## Table of formation energy, density, product of resistivity and mean free path and Drude plasma energy: crystals that contain indium

For 6 crystals that contain indium, VASP calculations at the PBEsol level give the formation energy, density, product of resistivity and mean free path and Drude plasma energy shown below.

```
crystal        structure  formation energy (eV/atom)  density (g/cm³)  resistivity × mean free path (×10⁻¹⁶ Ω m²)  Drude plasma energy (eV)
InAuBi      half-Heusler                     -0.0764           11.102                                         9.6                       7.0
In2Au2SnSb         P-4m2                     -0.1528            9.817                                        13.2                       6.0
InCo2Ni           I4/mmm                      0.1301            9.654                                         7.6                       5.3
In4AuPd           P4/mmm                     -0.3322            9.466                                        10.7                       7.4
Ti3In               Imm2                     -0.0788            6.080                                        29.2                       2.0
SrMg2InGe           I4mm                     -0.4124            4.300                                        22.9                       4.1
```

Density ranges from 4.300 g/cm³ for SrMg2InGe to 11.102 g/cm³ for InAuBi. Crystals with a higher density mostly have a smaller product of resistivity and mean free path. Against this tendency, the density of InAuBi exceeds that of InCo2Ni (11.102 g/cm³ against 9.654 g/cm³), while its product of resistivity and mean free path is larger: 9.6 ×10⁻¹⁶ Ω m² against 7.6 ×10⁻¹⁶ Ω m². The 3 entries that contain gold average 10.128 g/cm³ in density, against 6.678 g/cm³ for all other entries.